The table lists 8 crystals that contain silver with their elastic constant C33, minimum optical phonon frequency and elastic constant C13. I calculated all values with PET-OMAD-S in UPET 0.3.1.

| crystal | structure | C33 (GPa) | min. optical phonon at Γ (cm⁻¹) | C13 (GPa) |
|---|---|---|---|---|
| Ti2CuAg | P4mm | 173 | 151 | 99.2 |
| Ag3Pt | P6_3/mmc | 246 | 73 | 95.3 |
| Zr4AgAu | P4/mmm | 122 | 59 | 107.8 |
| HfAgSn | P-62m | 138 | 45 | 104.2 |
| Cu3Ag3Sn2 | P4mm | 117 | 43 | 91.2 |
| AgSnAs | P4_2/mmc | 52 | −50 | 36.5 |
| NaSc2AgTe4 | P4/mmm | 138 | −51 | 26.6 |
| LiCuAg2Se2 | P-6m2 | 70 | −74 | 65.9 |

The highest minimum optical phonon frequency in the table belongs to Ti2CuAg, at 151 cm⁻¹, and the lowest to LiCuAg2Se2, at −74 cm⁻¹. Where the elastic constant C13 is higher, the minimum optical phonon frequency is usually higher too. Zr4AgAu and Ti2CuAg do not fit the tendency. With 107.8 GPa against 99.2 GPa, Zr4AgAu has the higher elastic constant C13, while its minimum optical phonon frequency of 59 cm⁻¹ is lower than the 151 cm⁻¹ of Ti2CuAg. I report imaginary phonon frequencies with a minus sign. A structure that has one is not stable in the form shown.